Density and mean nearest-neighbour distance of crystals that contain carbon

Here we look at 16 crystals that contain carbon. Their density and mean nearest-neighbour distance were calculated with PBE in VASP 6.6.1 and are given in the table.

```
crystal	structure	density (g/cm³)	mean nearest-neighbour distance (Å)
Cs2LiMnC6N6	Fm-3m	2.61	1.62
Li3SnC2	Imm2	2.63	1.93
Si5Sn3C4	Pm	4.60	2.02
NbSiSnC	P3m1	5.87	2.10
Ti4TaC5	I4/mmm	6.89	2.15
Si2Pb3C3	P3m1	7.70	2.14
Nb2CN	P-6m2	7.83	2.25
Zr3TaC4	Pm-3m	8.34	2.32
SnPb3C2	C222_1	8.38	2.46
TaNb2VC4	R3m	9.02	2.19
PtSnPbC	P3m1	10.16	2.38
TiTa2NbC4	P2/m	10.39	2.22
ZrHf2C3	P-3m1	10.54	2.33
Ti2Ta3C5	C2/m	10.70	2.19
Ta3P2C	R32	11.71	2.43
Hf2CN	Cm	13.12	2.28
```

As a rule of thumb for this table, the density is higher in crystals whose mean nearest-neighbour distance is larger. SnPb3C2 and Ti2Ta3C5 go against this. Although SnPb3C2 has the larger mean nearest-neighbour distance of the two, 2.46 Å against 2.19 Å, its density is lower, 8.38 g/cm³ against 10.70 g/cm³.